Formation energy, mean nearest-neighbour distance and density of crystals of space group R3m that contain oxygen

For 9 crystals of space group R3m that contain oxygen, the table gives the formation energy, mean nearest-neighbour distance and density as calculated with SevenNet-0+D3(BJ). The calculations were run in SevenNet.

| crystal | formation energy (eV/atom) | mean nearest-neighbour distance (Å) | density (g/cm³) |
|---|---|---|---|
| KBrO3 | −0.8187 | 1.93 | 3.2 |
| YAlO3 | −2.7331 | 2.07 | 4.3 |
| Mg2Zn2CdO5 | −1.8642 | 2.00 | 4.8 |
| Mg2Zn3Cd2O7 | −1.6723 | 2.01 | 5.2 |
| BaSrTi2O6 | −3.2421 | 2.07 | 5.5 |
| AlInCdO4 | −1.9655 | 2.01 | 6.0 |
| InGaZnO4 | −1.7355 | 2.00 | 6.2 |
| ZnSnO3 | −1.5141 | 2.05 | 6.4 |
| CaHfO2F2 | −3.6534 | 2.15 | 6.5 |

Looking down the columns, the crystals with the higher formation energy usually have the smaller mean nearest-neighbour distance. Compare ZnSnO3 and Mg2Zn2CdO5: the formation energy is higher for ZnSnO3 (−1.5141 eV/atom, against −1.8642 eV/atom), but the mean nearest-neighbour distance is larger (2.05 Å, against 2.00 Å). One limitation is that calculations of this kind can't tell whether all these crystals can be made. Some of them have only been described on paper.